## Table of distance to the site's neighbours and change in volume per atom for point defects in crystals that contain oxygen

All values in the table were calculated with revPBE+D3(BJ) using CP2K. They cover the distance to the site's neighbours and change in volume per atom of 7 point defects in crystals that contain oxygen.

| crystal | crystal structure | defect | mean distance to neighbours (Å) | change in volume (%) |
|---|---|---|---|---|
| MgZnO2 | R-3m | 25% Au, −1.5% biaxial strain in the (0001) plane | 2.29 | 4.6 |
| MgIn4CdO8 | F-43m | 12.5% H | 2.27 | 1.7 |
| SnO | P4/nmm | F-doped, cell of 32 atoms | 2.41 | -1.0 |
| Cs2O | R-3m | 25% N | 2.98 | 4.5 |
| LiH2BrO | Cmcm | 25% Te | 2.43 | 4.0 |
| SiGeO4 | P-42_1m | Sb-doped, cell of 24 atoms | 2.07 | 6.1 |
| SiSn3O8 | R-3 | Cl-doped, cell of 24 atoms | 2.45 | 11.7 |

Cs2O with 25% N has the largest distance to the site's neighbours in the table (2.98 Å), and Sb-doped SiGeO4 has the smallest distance to the site's neighbours (2.07 Å). Sorting by change in volume per atom leaves the distance to the site's neighbours without a recognizable pattern.